**Calculated band gap and lattice parameter a of crystals of space group P-4m2**

For 8 crystals of space group P-4m2, unnamed-code calculations at the r2SCAN+D3(BJ) level give the band gap and lattice parameter a shown below. Unlike the other columns, mean atomic mass is taken from the formula rather than calculated.

\begin{tabular}{lrrr}
\hline
crystal & band gap (eV) & a (Å) & mean atomic mass (u) \\
\hline
Zr3HfO8 & 4.7 & 3.587 & 48.3 \\
MgZnO2 & 2.6 & 3.230 & 30.4 \\
InAlN2 & 1.6 & 3.282 & 42.5 \\
Ga2AsP & 1.5 & 3.911 & 61.3 \\
Zr3HfS8 & 1.2 & 4.381 & 59.1 \\
GaAlSb2 & 0.8 & 4.334 & 85.1 \\
Zr3HfSe8 & 0.7 & 4.605 & 90.3 \\
Hf3WO8 & 0.0 & 3.558 & 70.6 \\
\hline
\end{tabular}

Of all entries, Zr3HfSe8 has the largest lattice parameter a (4.605 Å) and MgZnO2 the smallest (3.230 Å). The lattice parameter a is mostly larger where the mean atomic mass is higher. Hf3WO8 and Zr3HfS8 break the pattern. The mean atomic mass of Hf3WO8 is higher (70.6 u against 59.1 u), but its lattice parameter a is smaller (3.558 Å against 4.381 Å). Averaged over the 3 crystals that contain oxygen, the lattice parameter a is 3.458 Å. Over the remaining crystals it is 4.103 Å.